The following table gives calculated values of outward shift of the neighbours, gap between filled and empty levels and maximum shift of a host atom for 7 point defects in crystals that contain sulfur. All values were obtained with vdW-DF-cx in SIESTA.

\begin{tabular}{lrrrrr}
\hline
crystal & crystal structure & defect & mean outward shift of neighbours (Å) & gap between filled and empty levels (eV) & max. shift of a host atom (Å) \\
\hline
W3MoS8 & Imm2 & S vacancy (site 4 of 4), cell of 23 atoms & -0.031 & 0.22 & 0.042 \\
BiSb3Te4S2 & Cm & Te-on-S antisite (3-fold site), cell of 30 atoms & 0.086 & 0.12 & 0.110 \\
Hf2Se3S & P3m1 & Se-on-S antisite, −2\% biaxial strain in the (0001) plane, cell of 24 atoms & 0.029 & 0.00 & 0.033 \\
ZrHfS4 & P-3m1 & Hf vacancy, +1.5\% biaxial strain in the (0001) plane, cell of 23 atoms & -0.279 & 0.75 & 1.775 \\
MgCdS2 & R-3m & Mg-on-Cd antisite, cell of 28 atoms & -0.050 & 1.51 & 0.051 \\
Cd2HgSeS2 & P3m1 & Hg-on-Se antisite, +1.6\% biaxial strain in the (0001) plane, cell of 24 atoms & 0.088 & 0.13 & 0.665 \\
CdZnS2 & P3m1 & S vacancy (next to 1 Cd and 3 Zn), cell of 31 atoms & -0.230 & 1.33 & 1.039 \\
\hline
\end{tabular}

The gap between filled and empty levels ranges from 0.00 eV for the Se-on-S antisite in Hf2Se3S to 1.51 eV for the Mg-on-Cd antisite in MgCdS2. The table shows a broad inverse tendency: where the outward shift of the neighbours is larger, the gap between filled and empty levels is usually smaller. The Mg-on-Cd antisite in MgCdS2 departs from this trend. Its outward shift of the neighbours is larger than that of the Hf vacancy in ZrHfS4 (-0.050 Å against -0.279 Å), yet its gap between filled and empty levels is larger (1.51 eV against 0.75 eV).